For 8 crystals that contain lead, the birefringence and minimum direct gap were calculated with PBE, using the unnamed code, and are collected in the table that follows.

```
crystal           structure  birefringence, extraordinary less ordinary index  minimum direct gap (eV)
Pb2BrClF2              P4mm                                           -0.1930                     3.02
PbSb2O6               P-31m                                           -0.0604                     2.39
PbTiO3     cubic perovskite                                            0.0000                     1.66
SnPbO3     cubic perovskite                                            0.0000                     2.06
HfPbO3     cubic perovskite                                            0.0000                     2.46
PbCl2                rutile                                            0.0497                     3.23
PbZrO3                 P4mm                                           -0.0718                     2.70
PbF2               fluorite                                            0.0000                     4.56
```

No clear tendency links the minimum direct gap with the birefringence in this set of crystals. The mean minimum direct gap is 2.25 eV among the 5 crystals that contain oxygen and 3.60 eV among the rest. The largest minimum direct gap in the table belongs to PbF2 (4.56 eV), the smallest to PbTiO3 (1.66 eV).